## Computed mean nearest-neighbour distance and surface energy, films that contain germanium

For each of 7 films that contain germanium, the mean nearest-neighbour distance and surface energy were calculated with MACE-MPA-0 using MACE and are given in the table below.

```
crystal	crystal structure	film	mean nearest-neighbour distance (Å)	surface energy (J/m²)
Hf2Ge(101)	I4/mcm	6.2 Å	2.73	1.795
W2Si3Ge(010)	Amm2	9.1 Å	2.56	1.731
HfNiGe2(100)	Pmn2_1	5.8 Å	2.52	1.286
PdPtGe2(100)	Pmn2_1	7.3 Å	2.50	1.073
PtGe(010)	Pnma	7.4 Å	2.50	1.020
NiPdSiGe(010)	Pmn2_1	5.7 Å	2.38	1.191
Sc2HfGeO7(010)	Cm	13.2 Å	1.89	1.115
```

The mean nearest-neighbour distance ranges from 1.89 Å for Sc2HfGeO7(010) to 2.73 Å for Hf2Ge(101). Sorting by surface energy shows a tendency: a higher surface energy is usually paired with a larger mean nearest-neighbour distance. The tendency does not hold for Sc2HfGeO7(010) and PtGe(010). Although Sc2HfGeO7(010) has the higher surface energy, 1.115 J/m² against 1.020 J/m², its mean nearest-neighbour distance of 1.89 Å is smaller than the 2.50 Å of PtGe(010).